The distance to the site's neighbours, change in volume per atom and maximum gap near the Fermi level of 12 point defects in crystals that contain titanium are collected here. Each value is the result of a calculation with PBEsol in the unnamed code.

| crystal | crystal structure | defect | mean distance to neighbours (Å) | change in volume (%) | max. gap near the Fermi level (eV) |
|---|---|---|---|---|---|
| TiNi4GeO8 | F-43m | 3.12% N | 1.881 | -0.3 | 0.4 |
| MgTiNi2Sb2 | I-42d | 12.5% Te | 2.822 | 0.2 | 0.4 |
| PbTiO3 | P4mm | 16.7% P, +2% biaxial strain in the (001) plane | 2.367 | 23.3 | 0.6 |
| ZrTiPb2O6 | P4mm | V-doped, cell of 40 atoms | 1.680 | -0.5 | 1.1 |
| BaSr2Ti3O9 | P-3m1 | V-doped, cell of 30 atoms | 1.913 | -1.0 | 1.4 |
| ZrHf2TiO8 | C222 | N-doped, cell of 48 atoms | 2.108 | 0.3 | 1.7 |
| TiO2 | I4_1/amd | Ge-doped, cell of 54 atoms | 1.902 | -0.2 | 2.2 |
| SrTi2PbO6 | Pmm2 | Nb-doped, cell of 40 atoms | 1.986 | 0.9 | 2.2 |
| SrTiO3 | I4/mcm | Zr-doped, cell of 40 atoms | 2.582 | -1.6 | 2.6 |
| ZrTiO4 | Pmc2_1 | Cl-doped, cell of 24 atoms | 2.712 | -1.4 | 2.6 |
| HfTiO4 | P2_1 | 25% Nb | 2.059 | 1.7 | 2.7 |
| MgHfTiO5 | Amm2 | In-doped, cell of 48 atoms | 2.133 | 0.4 | 2.9 |

The distance to the site's neighbours is largest for MgTiNi2Sb2 with 12.5% Te, at 2.822 Å, and smallest for V-doped ZrTiPb2O6, at 1.680 Å. The maximum gap near the Fermi level does not follow the distance to the site's neighbours in any consistent way here. With 2.108 Å and 2.133 Å, N-doped ZrHf2TiO8 and In-doped MgHfTiO5 have almost equal distances to the site's neighbours. Their maximum gaps near the Fermi level, 1.7 eV and 2.9 eV, are clearly apart.